Calculations with PBEsol in the unnamed plane-wave code gave the density, volume per atom, c-axis product of resistivity and mean free path and basal-plane Drude plasma energy for 18 crystals of two elements, which are tabulated below.

| crystal | density (g/cm³) | volume per atom (Å³) | c-axis product of resistivity and mean free path (×10⁻¹⁶ Ω m²) | basal-plane Drude plasma energy (eV) |
|---|---|---|---|---|
| TaAu3 (P4/mmm) | 18.836 | 17.0 | 13.46 | 7.21 |
| NbW (P4/nmm) | 13.957 | 16.5 | 7.94 | 7.96 |
| NbW (P4/mmm) | 13.951 | 16.5 | 10.13 | 7.59 |
| Ag3Ir (P-6m2) | 13.555 | 15.8 | 14.89 | 7.58 |
| AlPt (I4_1/amd) | 12.826 | 14.4 | 21.17 | 6.58 |
| InPd3 (I4/mmm) | 11.519 | 15.6 | 9.06 | 5.35 |
| TiRu3 (I4/mmm) | 10.548 | 13.8 | 6.32 | 6.30 |
| NiCu3 (P4/mmm) | 9.385 | 11.0 | 8.22 | 6.45 |
| TaAl2 (I4/mmm) | 7.950 | 16.4 | 7.47 | 5.95 |
| Nb3C2 (P-3m1) | 7.866 | 12.8 | 20.86 | 4.85 |
| ZrCu (P4/nmm) | 7.631 | 16.8 | 13.39 | 5.26 |
| AlAg (R-3m) | 6.909 | 16.2 | 11.79 | 8.51 |
| NbS (WC type) | 6.841 | 15.2 | 6.02 | 5.63 |
| LaN2 (I4/mmm) | 6.593 | 14.0 | 5.77 | 4.96 |
| Zr3C2 (R-3m) | 6.478 | 15.3 | 43.72 | 3.38 |
| ZrTi (P-6m2) | 5.902 | 19.6 | 25.96 | 3.46 |
| LaAl4 (I4/mmm) | 3.949 | 20.8 | 10.33 | 4.92 |
| Sc2Si (P6_3/mmc) | 3.542 | 18.4 | 5.61 | 2.60 |

The data showed a general tendency for the basal-plane Drude plasma energy to be higher where the density was higher. The comparison of InPd3 with AlAg ran counter to this: a density of 11.519 g/cm³ against 6.909 g/cm³ came with a basal-plane Drude plasma energy of 5.35 eV against 8.51 eV, so the basal-plane Drude plasma energy of InPd3 was lower.

Despite a similar density, 6.909 g/cm³ for AlAg and 6.841 g/cm³ for NbS, their basal-plane Drude plasma energy differed markedly, at 8.51 eV and 5.63 eV. A mean basal-plane Drude plasma energy of 4.03 eV was found for the 3 crystals that contain zirconium, and one of 6.16 eV for the rest.